## Gallium vacancies in crystals that contain phosphorus: maximum atomic spin moment, outward shift of the neighbours, maximum shift of a host atom and gap between filled and empty levels

For 7 gallium vacancies in crystals that contain phosphorus we tabulate the maximum atomic spin moment, outward shift of the neighbours, maximum shift of a host atom and gap between filled and empty levels. These are computed results, obtained with r2SCAN using VASP.

<table>
<tr><th>crystal</th><th>crystal structure</th><th>defect</th><th>max. spin moment of an atom (μB)</th><th>mean outward shift of neighbours (Å)</th><th>max. shift of a host atom (Å)</th><th>gap between filled and empty levels (eV)</th></tr>
<tr><td>Ga3AsP2</td><td>Cm</td><td>Ga vacancy (site 4 of 6), cell of 35 atoms</td><td>0.183</td><td>-0.1</td><td>0.24</td><td>0.00</td></tr>
<tr><td>AlGa2P3</td><td>Imm2</td><td>Ga vacancy, cell of 29 atoms</td><td>0.289</td><td>0.0</td><td>0.03</td><td>0.04</td></tr>
<tr><td>AlGa4InP6</td><td>P3m1</td><td>Ga vacancy (site 2 of 4), cell of 35 atoms</td><td>0.317</td><td>-0.1</td><td>0.11</td><td>0.00</td></tr>
<tr><td>Al3GaAs2P2</td><td>Pm</td><td>Ga vacancy, cell of 31 atoms</td><td>0.293</td><td>0.0</td><td>0.09</td><td>0.11</td></tr>
<tr><td>Ga2In3As2P3</td><td>R3m</td><td>Ga vacancy (next to 3 As and 1 P), cell of 29 atoms</td><td>0.279</td><td>-0.1</td><td>0.15</td><td>0.00</td></tr>
<tr><td>Al3Ga2P5</td><td>Cm</td><td>Ga vacancy (site 1 of 2), cell of 29 atoms</td><td>0.302</td><td>0.0</td><td>0.04</td><td>0.22</td></tr>
<tr><td>ZnGaPS</td><td>R3m</td><td>Ga vacancy, cell of 27 atoms</td><td>0.357</td><td>0.0</td><td>0.18</td><td>0.14</td></tr>
</table>

There is a tendency, rather than a strict rule, for a larger gap between filled and empty levels to accompany a larger outward shift of the neighbours.